## Results table: shear modulus and longitudinal speed of sound of crystals that contain lanthanum

Below are 14 crystals that contain lanthanum with their shear modulus and longitudinal speed of sound, as calculated using UPET 0.3.1 with PET-OMat-S.

```
crystal,structure,shear modulus (GPa),longitudinal speed of sound (km/s)
La2AlFeO6,C2/m,84.13,5.882
La4C2N5,C2/m,71.54,5.846
LaMn4In8,I4/mmm,46.08,5.176
LaGe2BiO6,R-3m,27.98,4.380
La6In2CN,Fm-3m,40.28,4.173
NaLi2LaSb2,P-3m1,29.65,4.059
NaLaPI,P4/mmm,23.47,4.024
LaPd2Si,R-3m,20.08,3.940
LaScBi2O6,R3,23.01,3.860
La2Pt2SiGe,Imm2,22.42,3.720
La3ScBr3,Pm-3m,18.08,3.482
LaIn3,Cu3Au type,25.10,3.340
LaZnAg,P-6m2,16.85,3.157
LaTl3,Cu3Au type,18.69,2.540
```

By and large, longitudinal speed of sound increases along with shear modulus across these crystals. Compare LaIn3 with LaPd2Si. The shear modulus of LaIn3 is higher (25.10 GPa against 20.08 GPa), yet its longitudinal speed of sound (3.340 km/s) is lower than that of LaPd2Si (3.940 km/s). Of all entries, La2AlFeO6 has the highest shear modulus at 84.13 GPa, while LaZnAg has the lowest at 16.85 GPa.